**Films with (10-10) faces: band gap, ionisation energy and electron affinity**

The table contains 7 films with (10-10) faces together with their band gap, ionisation energy and electron affinity, which were calculated with PBE in Quantum ESPRESSO 7.5.

| crystal | crystal structure | film | band gap (eV) | ionisation energy (eV) | electron affinity (eV) |
|---|---|---|---|---|---|
| Cd2TeSe(10-10) | – | 8 Å, Te at the surface | 1.0 | 5.08 | 4.1 |
| AlN(10-10) | P6_3/mmc | 11.5 Å | 1.8 | 4.66 | 2.9 |
| InN(10-10) | wurtzite | 6.2 Å | 0.6 | 5.19 | 4.6 |
| Sc2AlN3(10-10) | P-3m1 | 5.4 Å | 1.9 | 4.97 | 3.1 |
| ScInO3(10-10) | P6_3/mmc | 9.0 Å | 1.4 | 5.65 | 4.2 |
| GaP(10-10) | wurtzite | 13.5 Å | 1.4 | 5.23 | 3.8 |
| C(10-10) | P6_3/mmc | 17.4 Å, H-capped | 1.9 | 2.86 | 1.0 |

When the crystals were compared, those with a larger electron affinity mostly had a smaller band gap. This did not hold for Sc2AlN3(10-10) and AlN(10-10). The electron affinity of Sc2AlN3(10-10) was larger, 3.1 eV against 2.9 eV, yet its band gap was larger, 1.9 eV against 1.8 eV.